This memo covers 8 crystals of space group Fdd2. For each, density and lattice parameter b were calculated with AM05, using SIESTA.

```
crystal  density (g/cm³)  b (Å)
VSiGe                6.3   8.52
VGaGe                7.4   8.58
VAlGe                5.8   8.65
VGeSn                7.9   9.04
SrSbBr               4.7  10.39
BaSbBr               4.9  10.41
CaSbBr               4.3  11.64
Au2O3               11.2  12.78
```

The lattice parameter b ranges from 8.52 Å for VSiGe to 12.78 Å for Au2O3. No clear link between the lattice parameter b and the density appears in these results. Grouped by whether they contain germanium: mean lattice parameter b is 8.70 Å for the 4 that do and 11.30 Å for those that do not.